**Change in volume per atom and distance to the site's neighbours for zinc-doped crystals that contain arsenic**

The data cover 11 zinc-doped crystals that contain arsenic. Their change in volume per atom and distance to the site's neighbours were computed in UPET at the PET-OMAD-S level.

| crystal | crystal structure | defect | change in volume (%) | mean distance to neighbours (Å) |
|---|---|---|---|---|
| Ga6AsP5 | Cm | Zn-doped, cell of 36 atoms | -0.2 | 2.369 |
| GaInAs2 | P-4m2 | Zn-doped, cell of 32 atoms | -0.2 | 2.461 |
| AlGaBiAs | R3m | Zn-doped, cell of 28 atoms | -0.6 | 2.576 |
| Ga3As2P | P6_3mc | Zn-doped, cell of 36 atoms | -0.1 | 2.413 |
| GaAs | Pa-3 | Zn-doped, cell of 32 atoms | -0.5 | 2.464 |
| Ga2In3As5 | R3m | Zn-doped, cell of 30 atoms | -1.7 | 2.439 |
| LaOs4As12 | Im-3 | Zn-doped, cell of 34 atoms | 0.4 | 2.587 |
| Al3InAs3P | Pm | Zn-doped, cell of 32 atoms | 0.0 | 2.424 |
| AlGaSbAs | P3m1 | Zn-doped, cell of 48 atoms | -0.3 | 2.539 |
| AlIn2Sb2As | Imm2 | Zn-doped, −4.5% biaxial strain in the (001) plane, cell of 30 atoms | 0.0 | 2.546 |
| GaB5As6 | Pmm2 | Zn-doped, cell of 24 atoms | 4.1 | 2.342 |

No clear link between the distance to the site's neighbours and the change in volume per atom appears in these data. Among these crystals, the change in volume per atom is largest for Zn-doped GaB5As6 (4.1 %). It is smallest for Zn-doped Ga2In3As5 (-1.7 %).